This covers 11 point defects in crystals that contain bismuth. For each one the table gives gap between filled and empty levels and maximum atomic spin moment, calculated with HSE06 in VASP 6.6.1. All crystal structures come from an earlier relaxation with PBE.

```
crystal     crystal structure                                                               defect  gap between filled and empty levels (eV)  max. spin moment of an atom (μB)
BiSeI                    Pnma                                           Pb-doped, cell of 24 atoms                                       0.3                             0.155
CrBiO3                    R32                            O vacancy (2-fold site), cell of 29 atoms                                       1.0                             2.986
BiTeI                       –                                                        25% Si, sheet                                       0.8                             0.212
Rb2Mg2BiSb               P4mm                                           Na-doped, cell of 24 atoms                                       0.2                             0.231
KBiTe2                   R-3m  P-doped, −0.8% biaxial strain in the (0001) plane, cell of 28 atoms                                       0.2                             0.134
BiSbTe3                     –                                                      12.5% Si, sheet                                       0.4                             0.155
Bi2Te3                      –                                    Sb-doped, sheet, cell of 35 atoms                                       0.3                             0.209
KBiS2                    R-3m                                           Sb-doped, cell of 28 atoms                                       0.5                             0.239
BiSbTe2Se                   –                                                      14.3% Zn, sheet                                       0.1                             0.040
LaBiI6                      –                                  Bi vacancy, sheet, cell of 31 atoms                                       1.7                             0.334
VBi2AsO8                  I-4                                     H interstitial, cell of 25 atoms                                       2.6                             0.973
```

Gap between filled and empty levels and maximum atomic spin moment tend to go together. Where the gap between filled and empty levels is larger, the maximum atomic spin moment is usually larger too. BiSbTe3 with 12.5% Si and Na-doped Rb2Mg2BiSb go against this. BiSbTe3 with 12.5% Si has the larger gap between filled and empty levels of the two (0.4 eV against 0.2 eV), but its maximum atomic spin moment is smaller: 0.155 μB against 0.231 μB. Of all these crystals, the O vacancy in CrBiO3 has the largest maximum atomic spin moment and BiSbTe2Se with 14.3% Zn the smallest. The values are 2.986 μB and 0.040 μB.